**Effective hole mass and mean nearest-neighbour distance of crystals of four elements**

The effective hole mass and mean nearest-neighbour distance given here for 16 crystals of four elements are results of PBEsol calculations carried out with Quantum ESPRESSO.

| crystal | hole mass (mₑ) | mean nearest-neighbour distance (Å) |
|---|---|---|
| YTaSi2O8 (I-4m2) | 2.430 | 1.7170 |
| NbVMoO8 (Cm) | 2.117 | 1.7813 |
| CaH12Cl2O6 (P321) | 1.746 | 1.1744 |
| RbTiCuN2 (P-4m2) | 1.409 | 2.1872 |
| CsTiCuN2 (P-4m2) | 1.289 | 2.2147 |
| BaCaZr2O6 (I-42m) | 1.276 | 2.1935 |
| BaAgSF (P4/nmm) | 0.770 | 2.6298 |
| CaZn2Cd3S6 (P3m1) | 0.558 | 2.4351 |
| Na6AgAuO2 (Fm-3m) | 0.421 | 2.4774 |
| Sc3Al2GaN6 (Amm2) | 0.408 | 1.9739 |
| CaLiGaP2 (I-4m2) | 0.382 | 2.5718 |
| YTlTeS (C2/m) | 0.361 | 2.9170 |
| Be2Cd2TeSe3 (P3m1) | 0.306 | 2.3835 |
| Zn3CdTe2S2 (Cmm2) | 0.217 | 2.4519 |
| AlGaSbP (P222_1) | 0.164 | 2.4620 |
| RbGeI2Br (Cm) | 0.124 | 2.8729 |

Where the mean nearest-neighbour distance is larger, the effective hole mass is usually smaller. An exception is BaAgSF: its mean nearest-neighbour distance is larger than that of Be2Cd2TeSe3 (2.6298 Å against 2.3835 Å), yet its effective hole mass is larger (0.770 mₑ against 0.306 mₑ).

The mean effective hole mass is 1.598 mₑ for the 5 crystals that contain oxygen and 0.544 mₑ for all others in the table. The effective hole mass ranges from 0.124 mₑ for RbGeI2Br to 2.430 mₑ for YTaSi2O8.